### Calculated maximum zone-centre phonon frequency without LO shift, elastic constant C12 and elastic constant C13 of crystals that contain caesium

For 9 crystals that contain caesium, the table gives the maximum zone-centre phonon frequency without LO shift, elastic constant C12 and elastic constant C13 obtained from SevenNet-l3i5 calculations in SevenNet 0.13.0.

\begin{tabular}{lrrr}
\hline
crystal & max. phonon at Γ, no LO shift (cm⁻¹) & C12 (GPa) & C13 (GPa) \\
\hline
CsNbO3 (P4mm) & 847.68 & 80 & 36.34 \\
Cs2TaNbO6 (P4/mmm) & 597.24 & 91 & 90.18 \\
Cs4PtRuF12 (P-3m1) & 535.60 & 16 & 10.15 \\
Cs4NbAlBr12 (R-3m) & 260.65 & 5 & 4.20 \\
Cs2HgPBr6 (P4/mmm) & 216.24 & 19 & 12.22 \\
Cs2RbF3 (I4/mmm) & 190.44 & 16 & 11.44 \\
Cs2RbCl3 (I4/mmm) & 125.18 & 12 & 1.41 \\
CsPbBrCl2 (P4/mmm) & 105.07 & 7 & 6.98 \\
Cs2RbBr3 (I4/mmm) & 76.70 & 12 & 3.81 \\
\hline
\end{tabular}

The elastic constant C12 and the elastic constant C13 tend to rise together: crystals with a higher elastic constant C12 mostly show a higher elastic constant C13. Compare Cs2RbCl3 and Cs4NbAlBr12. Although the elastic constant C12 of Cs2RbCl3 is higher (12 GPa against 5 GPa), its elastic constant C13 (1.41 GPa) is lower than the 4.20 GPa of Cs4NbAlBr12. Of all entries, Cs2TaNbO6 shows the highest elastic constant C12 and Cs4NbAlBr12 the lowest, with 91 GPa and 5 GPa respectively.